Films that contain zinc: work function, mean nearest-neighbour distance and band gap

We calculated the work function, mean nearest-neighbour distance and band gap of 16 films that contain zinc. The method was PBE, and the program was CP2K 2026.2.

| crystal | crystal structure | film | work function (eV) | mean nearest-neighbour distance (Å) | band gap (eV) |
|---|---|---|---|---|---|
| ZnCdO2(110) | P4/mmm | 4.6 Å | 4.8 | 2.1694 | 0.000 |
| ZnNi(110) | P4/mmm | 3.8 Å | 4.4 | 2.4533 | 0.000 |
| ZnSnAsP(11-20) | R3m | 6.2 Å | 5.2 | 2.4767 | 0.000 |
| ZnAl4Cu(101) | – | 8 Å, Zn at the surface | 4.2 | 2.5113 | 0.000 |
| ZnAl4Pd(100) | I422 | 9.3 Å | 4.0 | 2.5445 | 0.000 |
| ZnPd2(010) | Pnma | 8.4 Å | 4.5 | 2.5902 | 0.000 |
| LiZn(111) | Fd-3m | 14.0 Å | 4.0 | 2.6175 | 0.000 |
| Zn2Pb3S5(001) | – | 15 Å, Zn at the surface | 5.4 | 2.6444 | 0.000 |
| Hf3ZnGe2(101) | – | 8 Å, Zn at the surface | 4.2 | 2.7115 | 0.000 |
| Ti2Zn(001) | I4/mmm | 5.4 Å | 3.6 | 2.7299 | 0.000 |
| Ba3Zn6Bi2As4(101) | – | 12 Å, Bi at the surface | 3.7 | 2.7306 | 0.000 |
| Zr10Zn3Cu2(100) | – | 8 Å, Cu at the surface | 3.7 | 2.8670 | 0.000 |
| Sr2ZnAg3(110) | – | 8 Å, Zn at the surface | 3.1 | 2.9220 | 0.000 |
| MgSc6Zn2Al3(110) | – | 7 Å, Zn at the surface | 4.0 | 2.9232 | 0.000 |
| Zr2Zn(100) | – | 8 Å, Zn at the surface | 3.5 | 2.9277 | 0.000 |
| Zr10Zn3Cd2(100) | – | 8 Å, Cd at the surface | 3.4 | 2.9619 | 0.000 |

Of all crystals listed, Zr10Zn3Cd2(100) has the largest mean nearest-neighbour distance (2.9619 Å). ZnCdO2(110) has the smallest mean nearest-neighbour distance (2.1694 Å). The mean nearest-neighbour distance generally decreases with increasing work function. This holds for most, though not necessarily all, of the crystals. Compare Zn2Pb3S5(001) with ZnNi(110). The work function is 5.4 eV for Zn2Pb3S5(001) and 4.4 eV for ZnNi(110). The mean nearest-neighbour distance, however, is 2.6444 Å for Zn2Pb3S5(001) and 2.4533 Å for ZnNi(110), so that of Zn2Pb3S5(001) is larger.